### Table: band gap and lattice parameter a for crystals of space group R3m that contain phosphorus

The following table gives the band gap and lattice parameter a of 16 crystals of space group R3m that contain phosphorus. Every value in it was calculated with SCAN in VASP.

| crystal | band gap (eV) | a (Å) |
|---|---|---|
| GaAlP2 | 1.847 | 3.8569 |
| Ga5Sb2P3 | 0.000 | 4.0435 |
| Al3Ga4As6P | 1.097 | 3.9880 |
| InBPN | 0.301 | 3.3691 |
| NaPCO | 2.756 | 4.1082 |
| Ga4InP5 | 1.458 | 3.9106 |
| B5As4P | 1.337 | 3.3436 |
| AlGa2In2P5 | 1.254 | 3.9801 |
| B5Sb2P3 | 0.396 | 3.4119 |
| AlTlAsP | 0.386 | 4.1278 |
| AlInP2 | 1.654 | 4.0084 |
| AlSbP2 | 0.000 | 3.8533 |
| Al3GaInP5 | 1.440 | 3.9202 |
| Al5Sb2P3 | 0.582 | 4.0563 |
| Al4InP5 | 1.403 | 3.9224 |
| AlBP2 | 0.863 | 3.5177 |

I can make out no clear relation between band gap and lattice parameter a in this table. Among the 4 crystals that contain boron, the lattice parameter a averages 3.4106 Å. Among the others it averages 3.9813 Å.